Listed below are the gap between filled and empty levels and defect formation energy of 17 sulfur vacancies in crystals that contain sulfur, as obtained from calculations at the PBE+D3(BJ) level with GPAW 26.7.0.

| crystal | crystal structure | defect | gap between filled and empty levels (eV) | defect formation energy (eV) |
|---|---|---|---|---|
| BiSCl | Pnma | S vacancy, cell of 23 atoms | 1.54 | 1.7 |
| Sb4S4I3Br | Pm | S vacancy (site 1 of 4), cell of 23 atoms | 1.48 | 1.6 |
| W4Se5S3 | Cm | S vacancy (site 1 of 3), cell of 23 atoms | 0.59 | 3.7 |
| WSeS | Pm | S vacancy (site 4 of 4), cell of 23 atoms | 0.51 | 3.7 |
| WMo3Se4S4 | P3m1 | S vacancy (site 1 of 4), cell of 35 atoms | 0.48 | 3.6 |
| Ga8Se5S3 | P3m1 | S vacancy (site 1 of 3), cell of 47 atoms | 0.47 | 3.3 |
| W3MoS8 | Pmm2 | S vacancy (site 4 of 4), cell of 23 atoms | 0.42 | 3.5 |
| WMo2S6 | Cm | S vacancy (site 4 of 6), cell of 26 atoms | 0.38 | 3.2 |
| Sn3Se5S | P3m1 | S vacancy, cell of 35 atoms | 0.37 | 1.6 |
| WMo3S8 | Pmm2 | S vacancy (site 4 of 4), cell of 23 atoms | 0.26 | 3.4 |
| WMoSeS3 | P3m1 | S vacancy (site 4 of 6), cell of 35 atoms | 0.16 | 3.3 |
| WMoS4 | R3m | S vacancy (site 2 of 4), cell of 23 atoms | 0.09 | 3.3 |
| Mo2Se3S | P3m1 | S vacancy, cell of 23 atoms | 0.07 | 3.6 |
| Hf2TiS6 | C2/m | S vacancy (next to 2 Hf and 1 Ti), cell of 26 atoms | 0.00 | 3.3 |
| HfSeS | P3m1 | S vacancy, +1.5% biaxial strain in the (0001) plane, cell of 26 atoms | 0.00 | 4.1 |
| Mo4Te2SeS5 | P3m1 | S vacancy (site 4 of 5), cell of 35 atoms | 0.00 | 3.4 |
| WMoTeS3 | P3m1 | S vacancy (site 5 of 6), cell of 35 atoms | 0.00 | 3.5 |

Taking separately the 9 crystals that contain molybdenum, one finds a mean gap between filled and empty levels of 0.21 eV for them and of 0.62 eV for the rest. The data do not indicate a systematic dependence of the gap between filled and empty levels on the defect formation energy.

The defects are neutral, and their energies refer to atoms exchanged with the pure elements.